Calculated density of states near the Fermi level, net spin moment per atom and degree of spin polarisation near the Fermi level for crystals of four elements

For 9 crystals of four elements, the density of states near the Fermi level, net spin moment per atom and degree of spin polarisation near the Fermi level were calculated with revPBE using Quantum ESPRESSO 7.5, and the results are collected in the table. The crystal structures had been relaxed beforehand with PBEsol. Unlike the other columns, the mean atomic mass did not come from the calculations. It followed directly from the formula.

```
crystal,structure,DOS within 0.2 eV of the Fermi level (states/eV per atom),net moment per atom (μB),mean atomic mass (u),degree of spin polarisation (%)
Ba2CaOsO6,Fm-3m,0.46,0.196,60,87.62
CoRu5Si2Ge,Amm2,0.82,0.200,77,16.05
Sr2MnAlO6,P4/mmm,0.55,0.234,35,63.33
Sr2VMnO6,P4/mmm,0.21,0.282,38,27.08
NiCuSn2O6,R3,0.42,0.300,46,99.03
Cs2MnTlH6,Fm-3m,0.25,0.392,53,5.66
Cs2MnTlF6,Fm-3m,0.35,0.400,64,100.00
Sr2CrCuO4,P4/mmm,0.32,0.470,44,72.65
Sr2MnFeO6,P4/mmm,0.21,0.664,38,26.78
```

The net spin moment per atom ranged from 0.196 μB for Ba2CaOsO6 to 0.664 μB for Sr2MnFeO6, so these two crystals had the smallest and the largest net spin moment per atom in the set. A higher density of states near the Fermi level tended to go with a smaller net spin moment per atom in this set. Comparing Cs2MnTlF6 with Sr2VMnO6 went against the tendency: the density of states near the Fermi level of Cs2MnTlF6 was higher (0.35 states/eV per atom against 0.21 states/eV per atom), yet its net spin moment per atom was larger (0.400 μB against 0.282 μB).